This table gives calculated values of the density of states near the Fermi level and change in volume per atom for 11 point defects in crystals that contain bismuth. All calculations were carried out with r2SCAN in the unnamed code.

<table>
<tr><th>crystal</th><th>crystal structure</th><th>defect</th><th>DOS within 0.4 eV of the Fermi level (states/eV per atom)</th><th>change in volume (%)</th></tr>
<tr><td>CoBi3</td><td>Pnma</td><td>8.33% In</td><td>0.59</td><td>-2.7</td></tr>
<tr><td>Ba6Bi3O2</td><td>I4/mmm</td><td>Mo-doped, cell of 33 atoms</td><td>0.52</td><td>0.3</td></tr>
<tr><td>GaBi</td><td>zinc blende</td><td>S-doped, cell of 32 atoms</td><td>0.15</td><td>-1.5</td></tr>
<tr><td>Gd2BiO2</td><td>I4/mmm</td><td>25% F</td><td>0.19</td><td>-2.6</td></tr>
<tr><td>PdBi2</td><td>C2/m</td><td>12.5% Sn</td><td>0.42</td><td>-1.6</td></tr>
<tr><td>Bi2Se</td><td>P-3m1</td><td>Te-doped, cell of 36 atoms</td><td>0.56</td><td>1.2</td></tr>
<tr><td>InTlBi2</td><td>Pmma</td><td>25% Mg</td><td>0.46</td><td>-1.8</td></tr>
<tr><td>Ga2BiSb</td><td>R3m</td><td>25% Te</td><td>0.18</td><td>1.3</td></tr>
<tr><td>NiAuSn6Bi2</td><td>C2</td><td>16.7% In</td><td>0.44</td><td>-0.6</td></tr>
<tr><td>Sc2BiP</td><td>P6_3/mmc</td><td>Sn-doped, cell of 32 atoms</td><td>0.48</td><td>-0.6</td></tr>
<tr><td>CaCdBiF</td><td>P4/nmm</td><td>Se-doped, cell of 32 atoms</td><td>0.11</td><td>1.0</td></tr>
</table>

The largest change in volume per atom here is that of Ga2BiSb with 25% Te, 1.3 %, and the smallest is found for CoBi3 with 8.33% In, -2.7 %. In this table there is no clear relation between the density of states near the Fermi level and the change in volume per atom.